**Crystals of three elements compared by effective electron mass and minimum direct gap**

We calculate the effective electron mass and minimum direct gap of 8 crystals of three elements. We use AM05 and run the calculations in Elk. The table below shows the results. The crystal structures come from an earlier relaxation with PBEsol. The column of mean atomic mass needs no calculation. The formula determines it.

```
crystal         structure  mean atomic mass (u)  electron mass (mₑ)  minimum direct gap (eV)
MgTiO3   cubic perovskite                  24.0                 0.3                      2.3
TiSiC2               P3m1                  25.0                 0.9                      1.3
ScInN2               R-3m                  46.9                 0.7                      2.6
BaSr2O3             P-3m1                  60.1                 0.5                      2.7
CuAgCl2             P-4m2                  60.6                 0.2                      0.4
Sr3SeO2             P-3m1                  62.3                 0.5                      2.0
HfNF         half-Heusler                  70.5                 1.1                      4.1
AlInAs2             P-4m2                  72.9                 0.1                      0.7
```

Crystals with a larger effective electron mass mostly have a larger minimum direct gap as well. BaSr2O3 has an effective electron mass of 0.5 mₑ and a minimum direct gap of 2.7 eV. TiSiC2 has a larger effective electron mass, 0.9 mₑ. Its minimum direct gap, 1.3 eV, is nonetheless smaller. This pair goes against the trend. HfNF has the largest effective electron mass in the table, at 1.1 mₑ. AlInAs2 has the smallest, at 0.1 mₑ.